**Computed mean nearest-neighbour distance and Young's modulus for crystals of three elements**

Here you'll find 15 crystals of three elements. For each, the mean nearest-neighbour distance and Young's modulus were calculated with HSE06 in the unnamed plane-wave code.

| crystal | structure | mean nearest-neighbour distance (Å) | Young's modulus (GPa) |
|---|---|---|---|
| VMo3N4 | P-3m1 | 2.119 | 633.19 |
| TaMo3N4 | P-3m1 | 2.149 | 613.08 |
| ZrTaC2 | R-3m | 2.259 | 525.30 |
| Al8CoNi3 | Pm-3m | 2.419 | 130.02 |
| FeCo2Ge | Heusler | 2.476 | 268.66 |
| ZrCoGe2 | P4/nmm | 2.536 | 232.06 |
| Al2W3Mo3 | R32 | 2.542 | 370.98 |
| NbAlCu2 | P4/mmm | 2.600 | 179.80 |
| AlRu3W2 | P4/mmm | 2.622 | 327.70 |
| ZrTiCu | P4/nmm | 2.724 | 127.96 |
| MgHgTe2 | I-42d | 2.809 | 38.15 |
| Mg2Cd3Te5 | I-4m2 | 2.816 | 37.97 |
| ZrTiAg | P4/nmm | 2.851 | 125.79 |
| La2CuAu | P4/mmm | 3.227 | 62.98 |
| La2CdCu | P4/mmm | 3.243 | 52.12 |

On the whole, a higher Young's modulus goes along with a smaller mean nearest-neighbour distance in this table. AlRu3W2 doesn't follow this tendency: its Young's modulus is higher than that of Al8CoNi3 (327.70 GPa against 130.02 GPa), yet its mean nearest-neighbour distance is larger (2.622 Å against 2.419 Å). The mean Young's modulus is 539.08 GPa across the 3 crystals that contain molybdenum, compared with 175.71 GPa across the others. At 633.19 GPa, the Young's modulus of VMo3N4 is the highest Young's modulus here. The lowest Young's modulus is that of Mg2Cd3Te5, at 37.97 GPa.